Using FLEUR MaX-R8.1 and WC, I worked out the densities of states near the Fermi level of 10 crystals of three elements. The results are gathered in the table. I used crystal structures that had already been relaxed with r2SCAN. I include the mean atomic mass for reference. It depends only on the formula.

```
crystal   structure  mean atomic mass (u)  DOS within 0.2 eV of the Fermi level (states/eV per atom)
HfTaSi         Ima2                 129.2                                                        0.5
InNi4Bi       P-6m2                  93.1                                                        0.7
Al3NiRh2      P-3m1                  57.6                                                        0.6
Ni2SiGe      Pmc2_1                  54.5                                                        0.3
Zr2NbN3       P-3m1                  52.9                                                        0.4
BaMgAl3       I-4m2                  48.5                                                        0.4
Al4Ni5Cu     P4/mmm                  46.5                                                        0.5
Ga2PN          P3m1                  46.1                                                        0.1
Al4CuRh        C2/m                  45.7                                                        0.3
TiNbAl6        C2/m                  37.8                                                        0.3
```

The density of states near the Fermi level and the mean atomic mass largely move in step: the higher the one, the higher the other, as a rule. Al4Ni5Cu and Ni2SiGe break the pattern. With 0.5 states/eV per atom, Al4Ni5Cu has the higher density of states near the Fermi level (against 0.3 states/eV per atom for Ni2SiGe), while its mean atomic mass of 46.5 u is lower than the 54.5 u of Ni2SiGe. Averaging the density of states near the Fermi level gives 0.5 states/eV per atom for the 4 crystals that contain nickel and 0.3 states/eV per atom for all the others.